For 12 crystals that contain oxygen, the densities of states near the Fermi level were obtained from PBE+D3(BJ) calculations carried out with Quantum ESPRESSO, and the results are collected in the following table. Unlike the other columns, the mean atomic mass is determined by the formula alone and was not calculated.

| crystal | structure | mean atomic mass (u) | DOS within 0.2 eV of the Fermi level (states/eV per atom) |
|---|---|---|---|
| AgPO2 | P4mm | 42.7 | 0.115 |
| InCuO2 | P4mm | 52.6 | 0.305 |
| Ga2CdPbO6 | P-3m1 | 55.5 | 0.312 |
| CdSn3O4 | Amm2 | 66.6 | 0.050 |
| GaHgO2 | P4mm | 75.6 | 0.370 |
| CuBiO2 | P4mm | 76.1 | 0.189 |
| AuO2 | rutile | 76.3 | 0.313 |
| InAuO2 | P4mm | 85.9 | 0.577 |
| HgBiO2 | P6_3/mmc | 110.4 | 0.566 |
| HgBiO2 | P4mm | 110.4 | 1.019 |
| Bi2TeO2 | R-3m | 115.5 | 0.169 |
| Bi4Te3O3 | C2 | 126.7 | 0.058 |

The mean atomic mass and the density of states near the Fermi level show no evident connection across these crystals.